Calculated density and mean nearest-neighbour distance for crystals with the Heusler structure that contain palladium

For 17 crystals with the Heusler structure that contain palladium, the density and mean nearest-neighbour distance were calculated with PBEsol using Quantum ESPRESSO 7.5, and the table gives the results. The mean atomic mass column is derived from each formula rather than computed.

```json
[
  {"crystal": "YPd2Sn", "density (g/cm³)": 9.3, "mean nearest-neighbour distance (Å)": 2.8975, "mean atomic mass (u)": 105.11},
  {"crystal": "Cu2PdSn", "density (g/cm³)": 10.1, "mean nearest-neighbour distance (Å)": 2.6592, "mean atomic mass (u)": 88.06},
  {"crystal": "TiHgPd2", "density (g/cm³)": 12.0, "mean nearest-neighbour distance (Å)": 2.7486, "mean atomic mass (u)": 115.32},
  {"crystal": "ScPd2Sn", "density (g/cm³)": 9.1, "mean nearest-neighbour distance (Å)": 2.8106, "mean atomic mass (u)": 94.13},
  {"crystal": "TiPd2Ir", "density (g/cm³)": 12.7, "mean nearest-neighbour distance (Å)": 2.6764, "mean atomic mass (u)": 113.23},
  {"crystal": "CuAgPd2", "density (g/cm³)": 11.1, "mean nearest-neighbour distance (Å)": 2.6551, "mean atomic mass (u)": 96.06},
  {"crystal": "ZnCu2Pd", "density (g/cm³)": 9.8, "mean nearest-neighbour distance (Å)": 2.5428, "mean atomic mass (u)": 74.72},
  {"crystal": "ScGaPd2", "density (g/cm³)": 8.7, "mean nearest-neighbour distance (Å)": 2.7241, "mean atomic mass (u)": 81.88},
  {"crystal": "LiAl2Pd", "density (g/cm³)": 5.0, "mean nearest-neighbour distance (Å)": 2.6176, "mean atomic mass (u)": 41.83},
  {"crystal": "HfInPd2", "density (g/cm³)": 12.2, "mean nearest-neighbour distance (Å)": 2.8143, "mean atomic mass (u)": 126.54},
  {"crystal": "LiPd2Sn", "density (g/cm³)": 9.2, "mean nearest-neighbour distance (Å)": 2.7071, "mean atomic mass (u)": 84.62},
  {"crystal": "MgZnPd2", "density (g/cm³)": 8.7, "mean nearest-neighbour distance (Å)": 2.6563, "mean atomic mass (u)": 75.63},
  {"crystal": "Au2PdSn", "density (g/cm³)": 14.7, "mean nearest-neighbour distance (Å)": 2.8311, "mean atomic mass (u)": 154.77},
  {"crystal": "TlAuPd2", "density (g/cm³)": 15.2, "mean nearest-neighbour distance (Å)": 2.7940, "mean atomic mass (u)": 153.55},
  {"crystal": "HfAlPd2", "density (g/cm³)": 10.9, "mean nearest-neighbour distance (Å)": 2.7494, "mean atomic mass (u)": 104.58},
  {"crystal": "Co2PdGe", "density (g/cm³)": 10.1, "mean nearest-neighbour distance (Å)": 2.5147, "mean atomic mass (u)": 74.23},
  {"crystal": "LiGa2Pd", "density (g/cm³)": 7.5, "mean nearest-neighbour distance (Å)": 2.6316, "mean atomic mass (u)": 63.20}
]
```

In most pairs, the crystal with the larger mean nearest-neighbour distance also has the higher mean atomic mass. Compare YPd2Sn with TlAuPd2: the mean nearest-neighbour distance is 2.8975 Å against 2.7940 Å, while the mean atomic mass is 105.11 u against 153.55 u, so YPd2Sn has the lower mean atomic mass despite the larger mean nearest-neighbour distance.

The comparison of ScPd2Sn with TiPd2Ir gives one more exception. Although ScPd2Sn has the larger mean nearest-neighbour distance (2.8106 Å against 2.6764 Å), its mean atomic mass is lower than that of TiPd2Ir (94.13 u against 113.23 u). The mean nearest-neighbour distance ranges from 2.5147 Å for Co2PdGe to 2.8975 Å for YPd2Sn.